Calculated shear modulus, elastic constant C44 and Debye temperature of crystals of three elements

The values below are calculated, not measured. They give the shear modulus, elastic constant C44 and Debye temperature of 16 crystals of three elements, from PET-OMat-S runs in UPET 0.3.1.

```
crystal	structure	shear modulus (GPa)	C44 (GPa)	elastic Debye temperature (K)
Mg4HgTe5	I-4	10	14.9	156.1
Hg5SeS4	I-4m2	17	24.9	167.0
Zn2HgTe3	P3m1	18	16.4	178.4
V6GaPb	Pm-3	18	12.8	207.6
TiPt6Si2	P-6	43	73.4	227.1
LaMn4Zn8	I4/mmm	43	41.8	311.1
Si4Ge7Sn3	R3m	36	32.6	315.0
Sn2PN	R-3m	41	47.2	319.2
Ni4Si3Ge	R3	35	24.9	333.4
V3CdN	Pm-3m	51	42.8	381.1
FeNi5Pt2	P4/mmm	96	126.5	393.6
KCaF3	cubic perovskite	25	17.4	400.5
Al4CuRh	P4/mmm	45	43.2	409.5
In2CN	R-3m	74	68.8	426.3
Ti2NbRu3	P4/mmm	91	87.9	427.7
TiVN2	P4/mmm	156	129.5	825.6
```

The elastic constant C44 ranges from 12.8 GPa for V6GaPb to 129.5 GPa for TiVN2. In most cases, a crystal with a higher shear modulus also has a higher elastic constant C44. This is a tendency, not a law. TiPt6Si2 and V3CdN are a counterexample. With 51 GPa against 43 GPa, V3CdN has the higher shear modulus. But its elastic constant C44 is lower: 42.8 GPa, against 73.4 GPa for TiPt6Si2.